The following basal-plane lattice thermal conductivity at 300 K and density values were obtained from unnamed-code calculations with r2SCAN. The set comprised 13 crystals that contain arsenic.

\begin{tabular}{lrr}
\hline
crystal & basal-plane lattice thermal conductivity at 300 K (W/(m K)) & density (g/cm³) \\
\hline
In2BiAs (I-42d) & 5 & 6.4 \\
In2CuAsTe2 (I-4m2) & 10 & 5.8 \\
Cd2GeSnAs4 (I-4) & 8 & 5.5 \\
Ga2In5As7 (R3m) & 16 & 5.5 \\
In7As6P (R3m) & 22 & 5.4 \\
Ga7Sb2As4P (R3m) & 24 & 5.2 \\
AlIn3As4 (P3m1) & 21 & 5.2 \\
AlGa2In2As5 (R3m) & 20 & 5.1 \\
AlGaIn2As4 (P-4m2) & 22 & 5.1 \\
Al2In3As5 (R3m) & 21 & 4.9 \\
Ga3AlAs4 (R3m) & 39 & 4.9 \\
Al4GaAs5 (I-4) & 47 & 4.0 \\
Al5As3P2 (R3m) & 63 & 3.2 \\
\hline
\end{tabular}

The basal-plane lattice thermal conductivity at 300 K ranged from 5 W/(m K) for In2BiAs to 63 W/(m K) for Al5As3P2. A higher density mostly went together with a lower basal-plane lattice thermal conductivity at 300 K. The trend did not hold for In7As6P compared with AlGa2In2As5. Although In7As6P had the higher density (5.4 g/cm³ versus 5.1 g/cm³), its basal-plane lattice thermal conductivity at 300 K (22 W/(m K)) was higher than that of AlGa2In2As5 (20 W/(m K)). Averaged over the 7 crystals that contain aluminium, the basal-plane lattice thermal conductivity at 300 K was 33 W/(m K). For the rest it was 14 W/(m K).